Calculations with r2SCAN0 in VASP 6.6.1 gave the minimum direct gaps of the 8 crystals of space group P4/mmm in this table. The geometries come from an earlier relaxation with another method, r2SCAN. Only the mean atomic mass is taken from the formula. The calculations do not supply it.

```
crystal    minimum direct gap (eV)  mean atomic mass (u)
BaSrZr2O6                    6.276                 50.34
Ba2ZrTiO6                    4.925                 50.97
BaZr2PbO6                    5.792                 62.30
Ba2TiPbO6                    3.457                 62.57
BaHfAl2O6                    5.032                 46.58
CsLiNb2O6                    3.646                 42.17
BaHfGa2O6                    4.926                 55.13
ScInN2                       2.993                 46.95
```

BaSrZr2O6 has the largest minimum direct gap in the table, 6.276 eV. ScInN2 has the smallest minimum direct gap, 2.993 eV. In this table, mean atomic mass and minimum direct gap show no clear relation. The mean minimum direct gap is 5.664 eV among the 3 crystals that contain zirconium and 4.011 eV among the rest. The mean atomic mass of BaHfAl2O6, 46.58 u, is close to that of ScInN2, 46.95 u. The minimum direct gap is not: 5.032 eV for BaHfAl2O6, 2.993 eV for ScInN2.